# Lattice parameter c, minimum direct gap, mean nearest-neighbour distance and lattice parameter b across crystals of space group Ibam

Here we have 6 crystals of space group Ibam. For each one, the lattice parameter c, minimum direct gap, mean nearest-neighbour distance and lattice parameter b were calculated with r2SCAN+D3(BJ) in the unnamed code.

\begin{tabular}{lrrrr}
\hline
crystal & c (Å) & minimum direct gap (eV) & mean nearest-neighbour distance (Å) & b (Å) \\
\hline
GeS2 & 5.86 & 2.3 & 2.23 & 8.915 \\
BeCl2 & 5.20 & 7.3 & 2.03 & 9.737 \\
SiS2 & 5.52 & 3.5 & 2.13 & 9.607 \\
SnS2 & 6.45 & 2.5 & 2.42 & 8.646 \\
SiSe2 & 5.84 & 2.3 & 2.28 & 9.683 \\
SiTe2 & 6.44 & 0.5 & 2.52 & 9.553 \\
\hline
\end{tabular}

The lattice parameter c and the lattice parameter b tend to go opposite ways. A larger lattice parameter c usually comes with a smaller lattice parameter b. There can be exceptions. SiSe2 and SiS2 break the pattern. The lattice parameter c of SiSe2 is larger: 5.84 Å against 5.52 Å. But its lattice parameter b is larger: 9.683 Å against 9.607 Å. Take this series: SiS2 9.607 Å, SiSe2 9.683 Å, SiTe2 9.553 Å. One element steps down its group. The lattice parameter b goes up at some steps and down at others.